Crystals that contain nickel: calculated volume per atom, formation energy and net spin moment per atom outside the frozen 4f shells

Using VASP 6.6.1, we computed the volume per atom, formation energy and net spin moment per atom outside the frozen 4f shells of 6 crystals that contain nickel at the PBE+U level. The results are listed in the table.

<table>
<tr><th>crystal</th><th>structure</th><th>volume per atom (Å³)</th><th>formation energy (eV/atom)</th><th>net moment per atom, without frozen 4f (μB)</th></tr>
<tr><td>Tb2NiO4</td><td>Cmce</td><td>12.50</td><td>−3.08</td><td>0.0</td></tr>
<tr><td>GdTmNiP2</td><td>P6_3mc</td><td>19.12</td><td>−1.35</td><td>1.4</td></tr>
<tr><td>DyCo3Ni4O12</td><td>Im-3</td><td>9.70</td><td>−1.44</td><td>0.1</td></tr>
<tr><td>PrGdNi7P4</td><td>Pmn2_1</td><td>13.81</td><td>−0.85</td><td>0.5</td></tr>
<tr><td>Gd2ErAl9Ni6</td><td>P6/mmm</td><td>15.99</td><td>−0.65</td><td>0.0</td></tr>
<tr><td>Ba2ErNi4O8</td><td>Cmmm</td><td>13.80</td><td>−2.08</td><td>0.5</td></tr>
</table>

Values of the formation energy span the interval between −3.08 eV/atom, found for Tb2NiO4, and −0.65 eV/atom, found for Gd2ErAl9Ni6. A larger volume per atom is, for most of the crystals, accompanied by a higher formation energy. For Tb2NiO4 and DyCo3Ni4O12 the trend is reversed: Tb2NiO4 has the larger volume per atom of the two (12.50 Å³ against 9.70 Å³), while its formation energy is lower (−3.08 eV/atom against −1.44 eV/atom). For the 3 crystals that contain oxygen, we obtain a mean formation energy of −2.20 eV/atom, while the rest average −0.95 eV/atom.